**A comparison of densities of states near the Fermi level in crystals of space group Fm-3m**

In the following table, 7 crystals of space group Fm-3m are compared by their densities of states near the Fermi level. These values come from calculations with PBEsol in GPAW 26.7.0. The mean atomic mass is included for comparison. It is found from the formula rather than from the calculations.

```json
[
  {"crystal": "ScInAu2F6", "DOS within 0.2 eV of the Fermi level (states/eV per atom)": 0.34, "mean atomic mass (u)": 66.77},
  {"crystal": "La2TiPtS6", "DOS within 0.2 eV of the Fermi level (states/eV per atom)": 0.41, "mean atomic mass (u)": 71.31},
  {"crystal": "NaLi3", "DOS within 0.2 eV of the Fermi level (states/eV per atom)": 0.47, "mean atomic mass (u)": 10.95},
  {"crystal": "Hg3Sb", "DOS within 0.2 eV of the Fermi level (states/eV per atom)": 0.47, "mean atomic mass (u)": 180.88},
  {"crystal": "Na3In", "DOS within 0.2 eV of the Fermi level (states/eV per atom)": 0.57, "mean atomic mass (u)": 45.95},
  {"crystal": "Rb2HgMoF6", "DOS within 0.2 eV of the Fermi level (states/eV per atom)": 0.76, "mean atomic mass (u)": 58.15},
  {"crystal": "Ga6Mo", "DOS within 0.2 eV of the Fermi level (states/eV per atom)": 0.85, "mean atomic mass (u)": 73.47}
]
```

The density of states near the Fermi level and the mean atomic mass do not seem to be related in any clear way for these crystals. The density of states near the Fermi level ranges from 0.34 states/eV per atom for ScInAu2F6 up to 0.85 states/eV per atom for Ga6Mo.